## Band gap, volume per atom, Young's modulus and bulk modulus of crystals that contain selenium

We calculated band gap, volume per atom, Young's modulus and bulk modulus for 6 crystals that contain selenium with LDA, using VASP, and put the results in the table below.

```
crystal	structure	band gap (eV)	volume per atom (Å³)	Young's modulus (GPa)	bulk modulus (GPa)
Bi2SeO2	I4/mmm	0.483	17.824	102	93.9
Ag2Se	Cmcm	0.212	20.774	31	36.1
ZnSe	P4/nmm	1.536	20.873	49	29.9
LaSe	rock salt	0.000	26.751	95	83.2
CdSnTeSe	Pmm2	0.000	26.758	54	42.6
Pb4TeSe3	Pm-3m	0.000	28.933	79	58.0
```

The volume per atom of Ag2Se is 20.774 Å³, that of ZnSe is 20.873 Å³, so hardly any difference. Their band gap, though, is 0.212 eV versus 1.536 eV. Crystals with a larger volume per atom mostly have a smaller band gap. ZnSe and Bi2SeO2 don't follow the trend. The volume per atom of ZnSe is 20.873 Å³, that of Bi2SeO2 17.824 Å³, yet ZnSe has the larger band gap: 1.536 eV against 0.483 eV.

Keep in mind that volumes from LDA are usually a little smaller than measured ones, which makes the densities a little too high.